The table lists the density, volume per atom and formation energy of 15 crystals of space group P3m1, calculated with PBEsol in VASP. The mean atomic mass is obtained from the formula alone and is not an outcome of the calculations.

```
crystal	mean atomic mass (u)	density (g/cm³)	volume per atom (Å³)	formation energy (eV/atom)
KYMgH6	17.60	2.8	10.368	-0.305
B3AsP2	28.22	3.8	12.232	-0.281
Ga5SbP6	54.68	4.2	21.448	-0.215
GaInBP3	48.05	4.3	18.771	-0.022
LaYSe3	92.95	5.7	27.285	-1.854
BeCd2Te3	102.77	5.7	30.066	-0.288
LaScO3	46.37	5.7	13.553	-3.443
Al2GaCu2	50.16	5.7	14.553	-0.135
Zn2CuO3	40.38	5.8	11.618	-1.133
GaIn4B3Sb8	95.97	5.9	26.937	0.323
Ga5SbAs2N4	56.35	6.2	15.128	-0.214
YbSiCO	57.29	6.4	14.886	-0.252
In3BN4	51.41	6.5	13.145	0.126
Pd7Si2Ge2	86.03	9.2	15.516	-0.463
In2NiAgPd	100.52	9.4	17.712	-0.223
```

No crystal in the table exceeds the formation energy of GaIn4B3Sb8, which is 0.323 eV/atom, and none falls below that of LaScO3, which is -3.443 eV/atom. Knowing the formation energy of a crystal in this table does not allow a useful estimate of its volume per atom. Of the crystals in the table, 3 contain oxygen. Their mean formation energy is -1.609 eV/atom, against -0.296 eV/atom for the remaining crystals.